Computed ionisation energy and electron affinity of films with (100) faces that contain oxygen

For 12 films with (100) faces that contain oxygen we compute the ionisation energy and electron affinity with r2SCAN in VASP. The table gives the values. The structures come from a prior relaxation with PBE.

| crystal | crystal structure | film | ionisation energy (eV) | electron affinity (eV) |
|---|---|---|---|---|
| SnCO4(100) | I-4 | 9.7 Å | 8.76 | 6.23 |
| SnO2(100) | rutile | 4.8 Å | 8.43 | 6.21 |
| GeSnO4(100) | Cmmm | 16.3 Å | 8.21 | 7.29 |
| ZrGeO4(100) | Cmmm | 13.2 Å | 8.11 | 6.58 |
| ScAlO3(100) | C2/m | 10.6 Å | 7.68 | 4.34 |
| LiGeBO4(100) | I-4 | 11.4 Å | 7.58 | 3.63 |
| Al2O3(100) | C2/m | 17.4 Å | 7.18 | 2.22 |
| KClO3(100) | Pnma | 13.8 Å | 6.80 | 0.98 |
| TaNbO5(100) | Pmn2_1 | 9.6 Å | 6.52 | 4.04 |
| HfO2(100) | P4_2/nmc | 5.4 Å | 4.98 | 1.97 |
| BaFe2P2O8(100) | P-1 | 12.1 Å | 4.44 | 4.09 |
| CuBiSeO(100) | P4/nmm | 7.9 Å | 4.40 | 3.71 |

The largest value of the electron affinity belongs to GeSnO4(100) (7.29 eV) and the smallest to KClO3(100) (0.98 eV). Crystals with a higher ionisation energy mostly have a larger electron affinity as well. A case that does not fit is the comparison of Al2O3(100) (ionisation energy 7.18 eV, electron affinity 2.22 eV) with BaFe2P2O8(100) (ionisation energy 4.44 eV, electron affinity 4.09 eV), where the higher ionisation energy is accompanied by a smaller electron affinity. A further exception appears for KClO3(100) and CuBiSeO(100). Although KClO3(100) has the higher ionisation energy, with 6.80 eV against 4.40 eV for CuBiSeO(100), the calculation gives KClO3(100) an electron affinity of 0.98 eV, which is smaller than the 3.71 eV of CuBiSeO(100). Grouping the 3 crystals that contain tin gives a mean electron affinity of 6.58 eV. Outside this group the mean is 3.51 eV.